Listed: densities of states near the Fermi level of 6 crystals of space group Pmmn, computed with r2SCAN in VASP 6.6.1. Relaxation of the structures was done earlier, with PBEsol, a different method. The mean atomic mass is given by the chemical formula alone and was not calculated.

| crystal | mean atomic mass (u) | DOS within 0.2 eV of the Fermi level (states/eV per atom) |
|---|---|---|
| HfMoN2 | 75.6 | 0.137 |
| NiAg2Sn | 98.3 | 0.397 |
| TiV | 49.4 | 1.204 |
| HfTiN2 | 63.6 | 0.316 |
| NaCd | 67.7 | 0.370 |
| NiPt | 126.9 | 1.099 |

At 1.204 states/eV per atom, the density of states near the Fermi level of TiV is the highest in the table. The lowest is that of HfMoN2, at 0.137 states/eV per atom. No consistent trend links the mean atomic mass to the density of states near the Fermi level across these crystals.